# Computed maximum zone-centre phonon frequency without LO shift, shear modulus, minimum optical phonon frequency and Debye temperature of crystals of three elements

The values below were calculated, not measured. They cover maximum zone-centre phonon frequency without LO shift, shear modulus, minimum optical phonon frequency and Debye temperature for 18 crystals of three elements and were obtained with PET-OMat-S in UPET 0.3.1.

\begin{tabular}{lrrrr}
\hline
crystal & max. phonon at Γ, no LO shift (cm⁻¹) & shear modulus (GPa) & min. optical phonon at Γ (cm⁻¹) & elastic Debye temperature (K) \\
\hline
Ni3Cu3Sb2 (Pmm2) & 227.93 & 37.67 & 89.5 & 283 \\
FeMo4S8 (F-43m) & 429.90 & 25.13 & 105.1 & 289 \\
Cu3AgPt (Cm) & 220.23 & 34.69 & 101.9 & 240 \\
TiMoN2 (Cc) & 613.47 & 156.88 & 108.3 & 720 \\
NaPdSi2 (Cmcm) & 424.61 & 16.76 & 58.0 & 255 \\
NbW2Mo3 (Cmm2) & 246.89 & 105.70 & 66.8 & 379 \\
NiAg2Pd (Pmmm) & 200.43 & 37.95 & 81.7 & 259 \\
TaVN2 (P-6m2) & 626.77 & 224.00 & 213.9 & 695 \\
In2MoO6 (P-31m) & 733.76 & 85.04 & 38.3 & 527 \\
CoNi3B4 (Pm) & 754.64 & 111.66 & 177.8 & 655 \\
Fe5SnN6 (C2/m) & 529.45 & 68.14 & 88.2 & 490 \\
In4Au3Sn2 (P-3m1) & 119.38 & 14.25 & 26.6 & 140 \\
TiNbAl6 (P4/mmm) & 350.35 & 86.71 & 146.7 & 612 \\
CoRu3Si8 (R-3m) & 336.87 & 37.29 & 73.6 & 357 \\
NiCu2Ag (I4/mmm) & 234.35 & 41.83 & 137.6 & 301 \\
MnZnF6 (Fm-3m) & 600.14 & 34.32 & -52.6 & 437 \\
TiPt2Mo5 (P-4m2) & 311.72 & 71.76 & 79.4 & 326 \\
NaLiPd6 (C2/m) & 342.33 & 36.72 & 71.1 & 272 \\
\hline
\end{tabular}

On the whole, a higher Debye temperature went with a higher shear modulus in this table. Against this tendency, MnZnF6 had a higher Debye temperature than NiAg2Pd (437 K and 259 K) but a lower shear modulus (34.32 GPa and 37.95 GPa). In Debye temperature, the table spanned 140 K (In4Au3Sn2) to 720 K (TiMoN2). Crystals that contain nitrogen, 3 in all, averaged 635 K in Debye temperature, against 355 K for the remaining ones. Phonon frequencies below zero in this table were imaginary frequencies written with a minus sign. They indicated that the structure, in the form computed, was not stable.